Crystals that contain arsenic: densities of states near the Fermi level

For 7 crystals that contain arsenic, the densities of states near the Fermi level given below were obtained from revPBE calculations carried out in Quantum ESPRESSO. All values refer to crystal structures that had been relaxed with PBEsol in an earlier step. Unlike the other columns, the mean atomic mass is determined by the formula alone and was not calculated.

<table>
<tr><th>crystal</th><th>mean atomic mass (u)</th><th>DOS within 0.2 eV of the Fermi level (states/eV per atom)</th></tr>
<tr><td>HfNbAs4 (Cm)</td><td>95.18</td><td>0.359</td></tr>
<tr><td>BaPd2AsP (P4mm)</td><td>91.21</td><td>0.367</td></tr>
<tr><td>SrPt2As2 (P4/nmm)</td><td>125.52</td><td>0.560</td></tr>
<tr><td>NbWAsP3 (Cm)</td><td>74.10</td><td>0.401</td></tr>
<tr><td>SrAu2As2 (P4/nmm)</td><td>126.28</td><td>0.360</td></tr>
<tr><td>Cu2AsCl (P3m1)</td><td>59.37</td><td>0.377</td></tr>
<tr><td>AlBAsN (Pmm2)</td><td>31.68</td><td>0.203</td></tr>
</table>

The highest density of states near the Fermi level in the table belongs to SrPt2As2 (0.560 states/eV per atom), the lowest density of states near the Fermi level to AlBAsN (0.203 states/eV per atom). Within this set, the density of states near the Fermi level gives no useful indication of the mean atomic mass.